**Table of band gap, estimated Vickers hardness and longitudinal speed of sound for crystals that contain boron**

For 6 crystals that contain boron, the table gives the band gap, estimated Vickers hardness and longitudinal speed of sound as calculated with PBEsol in Quantum ESPRESSO 7.5.

| crystal | structure | band gap (eV) | estimated Vickers hardness (GPa) | longitudinal speed of sound (km/s) |
|---|---|---|---|---|
| In2BP3 | I-4m2 | 0.185 | 6 | 5.50 |
| InBP2 | P-4m2 | 0.000 | 8 | 6.27 |
| AlBAs2 | P3m1 | 0.145 | 9 | 6.29 |
| AlB2As3 | I-4m2 | 0.463 | 11 | 6.76 |
| Al3BP2N2 | P-4m2 | 0.242 | 14 | 9.69 |
| GaB2P3 | Imm2 | 0.351 | 16 | 8.63 |

Of the crystals listed, AlB2As3 has the largest band gap, at 0.463 eV, and InBP2 the smallest band gap, at 0.000 eV. A higher estimated Vickers hardness mostly goes with a larger band gap. An exception is InBP2: its estimated Vickers hardness is higher than that of In2BP3 (8 GPa against 6 GPa), yet its band gap is smaller (0.000 eV against 0.185 eV).